The table below lists the maximum shift of a host atom, outward shift of the neighbours and defect formation energy of 9 aluminium vacancies, calculated with PET-OMat-S+D3(BJ) in UPET.

\begin{tabular}{lrrrrr}
\hline
crystal & crystal structure & defect & max. shift of a host atom (Å) & mean outward shift of neighbours (Å) & defect formation energy (eV) \\
\hline
Al8Se5S3 & P3m1 & Al vacancy (site 5 of 8), cell of 47 atoms & 1.2 & -0.671 & 2.5 \\
Al3In2As5 & R3m & Al vacancy (site 1 of 3), cell of 29 atoms & 2.0 & -0.554 & 2.6 \\
Al2InBP4 & P3m1 & Al vacancy (site 2 of 2), cell of 31 atoms & 0.3 & -0.153 & 3.8 \\
Al2GaP3 & Cm & Al vacancy (site 4 of 4), cell of 23 atoms & 0.8 & 0.227 & 3.9 \\
YSc2Al3N6 & Cm & Al vacancy (6-fold site), cell of 23 atoms & 1.5 & 0.118 & 6.9 \\
InAlN2 & P3m1 & Al vacancy, cell of 35 atoms & 0.4 & 0.293 & 8.7 \\
Al3InN4 & Cm & Al vacancy (site 1 of 3), cell of 31 atoms & 0.4 & 0.262 & 8.9 \\
AlGaO3 & R32 & Al vacancy, cell of 39 atoms & 0.2 & 0.173 & 12.0 \\
NaAlSi2O6 & C2/c & Al vacancy, cell of 39 atoms & 0.3 & 0.193 & 13.3 \\
\hline
\end{tabular}

The defect formation energy and the outward shift of the neighbours tend to rise together: a higher defect formation energy usually comes with a larger outward shift of the neighbours. Not every pair follows the pattern. For the Al vacancy in NaAlSi2O6 and the Al vacancy in InAlN2, the defect formation energies are 13.3 eV and 8.7 eV, so the Al vacancy in NaAlSi2O6 has the higher defect formation energy, yet the outward shifts of the neighbours are 0.193 Å and 0.293 Å, and the outward shift of the neighbours of the Al vacancy in NaAlSi2O6 is the smaller one. Likewise, the Al vacancy in AlGaO3 has a higher defect formation energy than the Al vacancy in Al2GaP3 (12.0 eV and 3.9 eV), and yet the outward shift of the neighbours of the Al vacancy in AlGaO3, 0.173 Å, is smaller than that of the Al vacancy in Al2GaP3, 0.227 Å. The Al vacancy in NaAlSi2O6 shows the highest defect formation energy in the table (13.3 eV), while the lowest belongs to the Al vacancy in Al8Se5S3 (2.5 eV).

The energies listed are for neutral defects, where atoms are exchanged with the pure elements.